The table lists the minimum direct gap, ionisation energy and electron affinity of 10 films with (100) faces that contain germanium, all calculated with PBE in VASP 6.6.1.

<table>
<tr><th>crystal</th><th>crystal structure</th><th>film</th><th>minimum direct gap (eV)</th><th>ionisation energy (eV)</th><th>electron affinity (eV)</th></tr>
<tr><td>Si3GeC2(100)</td><td>Imm2</td><td>9.7 Å</td><td>0.7</td><td>5.2</td><td>4.686</td></tr>
<tr><td>Ge4Se5S3(100)</td><td>C2</td><td>10.2 Å</td><td>1.3</td><td>5.6</td><td>4.325</td></tr>
<tr><td>SiGe2Sn(100)</td><td>C2/m</td><td>6.8 Å, H-capped</td><td>0.2</td><td>4.4</td><td>4.244</td></tr>
<tr><td>Ge4Sn(100)</td><td>C2/m</td><td>12.1 Å, H-capped</td><td>0.4</td><td>4.5</td><td>4.077</td></tr>
<tr><td>SiGe(100)</td><td>Pnma</td><td>9.8 Å, H-capped</td><td>0.6</td><td>4.5</td><td>3.820</td></tr>
<tr><td>Si3GeSn2(100)</td><td>Imm2</td><td>6.2 Å, H-capped</td><td>0.9</td><td>4.6</td><td>3.694</td></tr>
<tr><td>Si4Ge(100)</td><td>C2/m</td><td>11.3 Å, H-capped</td><td>1.2</td><td>4.8</td><td>3.651</td></tr>
<tr><td>Si3Ge2(100)</td><td>C2/m</td><td>11.4 Å, H-capped</td><td>1.1</td><td>4.7</td><td>3.624</td></tr>
<tr><td>Si2Ge3Sn(100)</td><td>I-4m2</td><td>6.1 Å, H-capped</td><td>1.0</td><td>4.5</td><td>3.483</td></tr>
<tr><td>SiGe2(100)</td><td>Pmn2_1</td><td>6.0 Å, H-capped</td><td>1.5</td><td>4.7</td><td>3.240</td></tr>
</table>

The ionisation energy ranges from 4.4 eV for SiGe2Sn(100) to 5.6 eV for Ge4Se5S3(100). The minimum direct gap and the ionisation energy tend to rise together: crystals with a larger minimum direct gap mostly show a higher ionisation energy. An exception is Si3Ge2(100) against Si3GeC2(100): Si3Ge2(100) has the larger minimum direct gap of the two (1.1 eV against 0.7 eV), yet its ionisation energy of 4.7 eV is lower than that of Si3GeC2(100) (5.2 eV).